Below are density, Poisson's ratio, transverse speed of sound and Young's modulus for 11 crystals of two elements. All values come from HSE06 calculations run in the unnamed code.

| crystal | structure | density (g/cm³) | Poisson's ratio | transverse speed of sound (km/s) | Young's modulus (GPa) |
|---|---|---|---|---|---|
| GeO2 | I-42d | 3.497 | 0.21 | 2.419 | 50 |
| Sc2O3 | Pnma | 4.443 | 0.30 | 4.272 | 210 |
| SrO | NiAs type | 5.104 | 0.27 | 3.069 | 122 |
| CdS | rock salt | 5.918 | 0.30 | 2.524 | 98 |
| VMo3 | Immm | 9.521 | 0.31 | 3.520 | 309 |
| FeSn | CsCl type | 9.968 | 0.41 | 1.786 | 90 |
| Mo3Ge | Pm-3n | 10.106 | 0.28 | 3.715 | 357 |
| VRh3 | Cu3Au type | 11.307 | 0.24 | 4.039 | 458 |
| TiRh7 | Fm-3m | 11.723 | 0.25 | 3.811 | 424 |
| Cu2Ir | CdI2 type | 13.780 | 0.31 | 2.553 | 235 |
| IrW | Pmma | 21.218 | 0.27 | 3.087 | 514 |

For most crystals, the higher the Young's modulus, the higher the density. Compare Sc2O3 and FeSn. With 210 GPa, the Young's modulus of Sc2O3 is higher than the 90 GPa of FeSn, yet its density, 4.443 g/cm³, is lower than 9.968 g/cm³. The mean Young's modulus is 127 GPa among the 3 crystals that contain oxygen and 311 GPa among the others.